Calculated Fermi velocity and volume per atom of crystals that contain tin

Listed: Fermi velocity and volume per atom of 7 crystals that contain tin, computed with revPBE in GPAW. The mean atomic mass column is fixed by composition and is not a result of the calculations.

| crystal | structure | mean Fermi velocity (×10⁵ m/s) | mean atomic mass (u) | volume per atom (Å³) |
|---|---|---|---|---|
| Ni2PdSn | F-43m | 4.90 | 85.6 | 14.63 |
| Ni2AgSn | F-43m | 5.51 | 86.0 | 15.39 |
| LiMgPtSn | F-43m | 9.50 | 86.3 | 17.46 |
| IrSn | NiAs type | 7.17 | 155.5 | 20.06 |
| InAuPtSn | F-43m | 8.61 | 156.4 | 20.64 |
| PtSn | NiAs type | 9.14 | 156.9 | 21.11 |
| SiSn | P-3m1 | 4.07 | 73.4 | 28.13 |

Where the mean atomic mass is higher, the Fermi velocity is usually higher as well. Compare InAuPtSn (mean atomic mass 156.4 u, Fermi velocity 8.61 ×10⁵ m/s) with LiMgPtSn (mean atomic mass 86.3 u, Fermi velocity 9.50 ×10⁵ m/s). InAuPtSn has the higher mean atomic mass, yet the lower Fermi velocity.